Crystals that contain gold and their calculated shear modulus, longitudinal speed of sound and minimum optical phonon frequency

Listed below are the calculated shear modulus, longitudinal speed of sound and minimum optical phonon frequency of 18 crystals that contain gold. The calculations were done with MACE-MPA-0 in MACE.

| crystal | structure | shear modulus (GPa) | longitudinal speed of sound (km/s) | min. optical phonon at Γ (cm⁻¹) |
|---|---|---|---|---|
| CoCu2AuSn4 | P2/m | 30 | 3.629 | 46 |
| ScNiAu2O4 | P-3m1 | 45 | 4.441 | 62 |
| Ca3Au8 | Im-3m | 10 | 2.239 | -41 |
| Au2PbO4 | I4_1/a | 33 | 3.178 | 51 |
| NiAu2PdSn4 | P-3m1 | 27 | 3.479 | 50 |
| AuPO2 | R-3m | 26 | 4.007 | -331 |
| InCu3Au3Sn5 | P3m1 | 18 | 3.116 | 29 |
| Au4TeSe5 | I4/m | 24 | 3.415 | 26 |
| ZnAlAu | half-Heusler | 17 | 3.571 | 145 |
| AuPdSn6Bi2 | C2 | 10 | 2.615 | 29 |
| Au2SnBi | P-6m2 | 12 | 2.655 | 50 |
| ScAlAu | half-Heusler | 21 | 3.709 | 159 |
| InCuAu2Sn4 | P2/m | 11 | 2.796 | -28 |
| Ga3In5Au4 | P-43m | 14 | 2.844 | 36 |
| ErAlAu | half-Heusler | 19 | 3.210 | 113 |
| In8AgAu | C222 | 5 | 2.425 | 29 |
| Ni3Au3Sn2 | Pm | 21 | 3.376 | 27 |
| In4AgAu3O8 | Imm2 | 36 | 4.225 | 41 |

In most cases, a higher longitudinal speed of sound goes together with a higher shear modulus. A comparison of ScAlAu with Au2PbO4 runs against this tendency: ScAlAu has a higher longitudinal speed of sound (3.709 km/s against 3.178 km/s), and yet its shear modulus, 21 GPa, is lower than the 33 GPa of Au2PbO4. The 4 crystals that contain oxygen have a mean longitudinal speed of sound of 3.963 km/s, compared with 3.077 km/s for the remaining crystals.

In the table above, negative phonon frequencies are used to denote imaginary frequencies. An imaginary frequency means that the structure is not stable in this form. These calculations say nothing about whether each crystal can be made. Some of them exist only on paper so far.